Here are 6 crystals of four elements with their formation energy and density, calculated with PBEsol using GPAW. Whether all of these crystals can be made is not something these calculations tell us. Some are known only on paper.

```
crystal    structure  formation energy (eV/atom)  density (g/cm³)
FeCoCuPd        Pmmm                       0.057             9.73
PdPtSe2S2        P-1                      -0.289             7.01
LiAuB2C2       P-3m1                       0.085             6.71
BaSrNb2O6     P4/mmm                      -2.952             6.37
NbSiGeC         P3m1                       0.154             5.29
Mg4TiSnO8      F-43m                      -2.623             4.25
```

For these crystals, the density does not follow the formation energy in any obvious way. In terms of density, the range runs from 4.25 g/cm³ for Mg4TiSnO8 up to 9.73 g/cm³ for FeCoCuPd.